We look at 7 crystals that contain bromine in this table. The columns hold the effective electron mass and volume per atom. Every value was calculated with VASP 6.6.1 using rVV10.

```json
[
  {"crystal": "Pb3I5Br", "structure": "P3m1", "electron mass (mₑ)": 0.41, "volume per atom (Å³)": 42.02},
  {"crystal": "ThCa2HfBr12", "structure": "Pmm2", "electron mass (mₑ)": 1.15, "volume per atom (Å³)": 28.86},
  {"crystal": "CaHfBr6", "structure": "Pmma", "electron mass (mₑ)": 0.83, "volume per atom (Å³)": 27.73},
  {"crystal": "AlGaS2Br2", "structure": "Pmm2", "electron mass (mₑ)": 0.83, "volume per atom (Å³)": 23.21},
  {"crystal": "H3CBr", "structure": "P2_1/c", "electron mass (mₑ)": 1.40, "volume per atom (Å³)": 13.17},
  {"crystal": "SnH22C16Br6N2F2", "structure": "P-1", "electron mass (mₑ)": 2.24, "volume per atom (Å³)": 12.15},
  {"crystal": "SiH22C16Br6N2F2", "structure": "P-1", "electron mass (mₑ)": 2.16, "volume per atom (Å³)": 11.68}
]
```

A rough rule holds in this set. A larger effective electron mass tends to come with a smaller volume per atom. Treat it as a tendency only. Not every pair follows the trend. For ThCa2HfBr12 the effective electron mass is 1.15 mₑ and the volume per atom is 28.86 Å³. For AlGaS2Br2 they are 0.83 mₑ and 23.21 Å³. So ThCa2HfBr12 has the larger effective electron mass, but its volume per atom is larger. Start with the extremes. Pb3I5Br has the largest volume per atom in the table, at 42.02 Å³. SiH22C16Br6N2F2 has the smallest, at 11.68 Å³.